# Calculated lattice parameter a, density and formation energy of crystals of space group P6/mmm that contain gold

This table holds the lattice parameter a, density and formation energy that I calculated for 10 crystals of space group P6/mmm that contain gold. The calculations were done with PBEsol in VASP. The column with the mean atomic mass comes from the formulas, not from the calculations.

```
crystal,a (Å),density (g/cm³),formation energy (eV/atom),mean atomic mass (u)
BaAu5,5.7423,14.46,-0.438,187
KAu5,5.6770,13.64,-0.182,171
EuAg2Au3,5.5348,13.10,-0.345,160
KYAu10,5.5275,14.40,-0.258,175
CaAu5,5.4887,14.13,-0.402,171
Ni3AuSn2,5.1997,10.32,-0.147,102
In2Ni3Au,5.1086,10.21,-0.044,100
LaAu2,4.7103,12.66,-0.784,178
LiAu2,4.6483,13.08,-0.298,134
AuC6,4.2582,5.24,0.410,38
```

The largest value of lattice parameter a in this set, 5.7423 Å, is that of BaAu5. The smallest, 4.2582 Å, is that of AuC6. Sorting by lattice parameter a shows a tendency: the crystals with a larger lattice parameter a mostly have a higher density.

KAu5 and KYAu10 are an exception. KAu5 has the larger lattice parameter a (5.6770 Å against 5.5275 Å). Yet its density is lower, at 13.64 g/cm³ against 14.40 g/cm³. Comparing EuAg2Au3 with CaAu5 gives another exception. EuAg2Au3 has the larger lattice parameter a, 5.5348 Å compared with 5.4887 Å. Its density, however, is lower, with 13.10 g/cm³ for EuAg2Au3 and 14.13 g/cm³ for CaAu5.